The table below lists the mean nearest-neighbour distance and band gap of 9 films that contain oxygen, all of which I calculated with r2SCAN in VASP 6.6.1.

\begin{tabular}{lrrrr}
\hline
crystal & crystal structure & film & mean nearest-neighbour distance (Å) & band gap (eV) \\
\hline
CaSO4(001) & Cmcm & 7.0 Å & 1.612 & 6.27 \\
SnSiO4(010) & Cmmm & 9.7 Å & 1.844 & 1.97 \\
InAgO2(10-10) & R-3m & 4.7 Å & 2.049 & 0.00 \\
CoPtO2(11-20) & R-3m & 7.0 Å & 1.904 & 0.00 \\
Ag2O(111) & Pn-3m & 8.3 Å & 2.063 & 0.72 \\
Ag2PdO2(010) & Immm & 11.4 Å & 2.138 & 0.00 \\
BaO2(001) & I4/mmm & 16.9 Å & 1.887 & 2.81 \\
AgReO4(001) & I4\_1/a & 11.3 Å & 1.875 & 2.20 \\
PbSO3(010) & P2\_1/m & 5.3 Å & 1.695 & 3.82 \\
\hline
\end{tabular}

Where one crystal has a larger band gap than another, its mean nearest-neighbour distance is usually smaller. Ag2O(111) has a larger band gap than CoPtO2(11-20) (0.72 eV against 0.00 eV), yet its mean nearest-neighbour distance is larger: 2.063 Å against 1.904 Å.